### Elastic constant C13 and volume per atom for a set of crystals of space group P3m1

For 15 crystals of space group P3m1, the elastic constant C13 and volume per atom given below were obtained from PET-OMat-S calculations carried out in UPET.

```
crystal,C13 (GPa),volume per atom (Å³)
CdSnTeSe,13,35.48
GeSn2Te2Se,20,30.03
Cd2PbTe3,21,40.13
ZnHgTeSe,27,30.14
Al3Ga3SbN5,27,13.66
InBSbN,29,17.81
Ge5Sn2C,30,23.91
Al2Ga6AsP7,32,21.22
Cd2SeS,34,28.00
Mg3Zn5SeS7,37,21.70
MnZnTeSe,39,22.13
Ag2AuSb,64,20.34
V2GeSn,72,19.41
AlGaIn2N4,83,13.58
Ga2InB3N6,97,9.39
```

The highest elastic constant C13 in the table belongs to Ga2InB3N6 (97 GPa), the lowest elastic constant C13 to CdSnTeSe (13 GPa). Volume per atom and elastic constant C13 are negatively correlated in this set: crystals whose volume per atom is larger mostly have a lower elastic constant C13. This does not apply to every pair. MnZnTeSe has a larger volume per atom than Al3Ga3SbN5 (22.13 Å³ and 13.66 Å³) and nevertheless a higher elastic constant C13 (39 GPa and 27 GPa). For Al3Ga3SbN5 and AlGaIn2N4, the volume per atom is almost the same (13.66 Å³ versus 13.58 Å³), whereas the elastic constant C13 differs clearly (27 GPa versus 83 GPa).